Results for tellurium-doped crystals: substitution energy and change in volume per atom

The table lists the substitution energy and change in volume per atom of 8 tellurium-doped crystals, calculated with PET-OMat-S+D3(BJ) in UPET 0.3.1.

| crystal | crystal structure | defect | substitution energy (eV) | change in volume (%) |
|---|---|---|---|---|
| SnSe2 | CdI2 type | Te-doped, cell of 27 atoms | 0.472 | 0.163 |
| SnS2 | P6_3mc | Te-doped, cell of 54 atoms | 1.565 | 0.416 |
| Se | P3_221 | Te-doped, cell of 27 atoms | 0.009 | 0.958 |
| SnSeS | P3m1 | Te-doped, cell of 36 atoms | 0.596 | 1.198 |
| Na2HCl | R-3m | Te-doped, −0.8% biaxial strain in the (0001) plane, cell of 28 atoms | 4.071 | 1.768 |
| Al2In3As5 | Cm | Te-doped, cell of 30 atoms | 0.139 | 1.842 |
| GaAs | zinc blende | Te-doped, cell of 32 atoms | 0.368 | 2.017 |
| HfSeS | P3m1 | Te-doped, cell of 36 atoms | 1.423 | 2.113 |

Sorting by the substitution energy did not bring the change in volume per atom into any clear order here. Across the table, the change in volume per atom ranged from 0.163 % for Te-doped SnSe2 to 2.113 % for Te-doped HfSeS. Defect energies were given for neutral defects, with atoms exchanged against the pure elements.